Crystals of space group P3_121: effective electron mass and lattice parameter a

We calculated the effective electron mass and lattice parameter a of 7 crystals of space group P3_121. The method was PBEsol, and the program was Quantum ESPRESSO 7.5.

| crystal | electron mass (mₑ) | a (Å) |
|---|---|---|
| B2O3 | 1.62 | 4.3456 |
| In2O3 | 0.13 | 5.3450 |
| GeSe2 | 0.47 | 6.0705 |
| AlAsO4 | 0.50 | 5.0317 |
| HfO2 | 0.62 | 6.1159 |
| ZrO2 | 0.64 | 6.1913 |
| TiO2 | 1.15 | 5.7075 |

The effective electron mass of B2O3 is the largest in this set, at 1.62 mₑ. At the other end, In2O3 has an effective electron mass of 0.13 mₑ. Lattice parameter a and effective electron mass show no clear relation in this table.